Calculated density of states near the Fermi level, work function and net spin moment per atom for films that contain manganese

Computed values of the density of states near the Fermi level, work function and net spin moment per atom are given for 10 films that contain manganese. We used PBE within VASP 6.6.1. We used structures relaxed previously with PBEsol.

| crystal | crystal structure | film | DOS within 0.2 eV of the Fermi level (states/eV per atom) | work function (eV) | net moment per atom (μB) |
|---|---|---|---|---|---|
| MnCo2Si(110) | Heusler | 3.9 Å | 0.9 | 4.617 | 1.1 |
| Mn3Ge(111) | Cu3Au type | 10.4 Å | 1.2 | 4.560 | 1.3 |
| Nb5Mn3Cr2(010) | – | 11 Å, Cr at the surface | 1.1 | 4.554 | 0.1 |
| Mn3CrTe4(10-10) | P-3m1 | 7.1 Å | 0.7 | 4.492 | 1.9 |
| Mn2CoAu(110) | P4/mmm | 6.3 Å | 0.7 | 4.488 | 2.3 |
| MnRh(110) | CsCl type | 12.7 Å | 0.9 | 4.446 | 2.1 |
| MnGaNi2(100) | I4/mmm | 3.7 Å | 0.6 | 4.271 | 1.1 |
| Mn2SiGe(100) | P2_1 | 13.7 Å | 0.6 | 4.264 | 0.7 |
| BaMn2P2(101) | – | 11 Å, P at the surface | 0.7 | 3.869 | 0.7 |
| CaMnBi2(100) | P4/nmm | 9.0 Å | 0.6 | 3.558 | 0.7 |

The work function reaches its maximum of 4.617 eV for MnCo2Si(110). Its minimum, 3.558 eV, belongs to CaMnBi2(100). We observe a positive trend between the density of states near the Fermi level and the work function. Exceptions may occur. An exception appears for MnRh(110) and Mn3CrTe4(10-10). Their densities of states near the Fermi level are 0.9 states/eV per atom and 0.7 states/eV per atom, so the density of states near the Fermi level of MnRh(110) is higher. Their work functions are 4.446 eV and 4.492 eV, so the work function of MnRh(110) is smaller.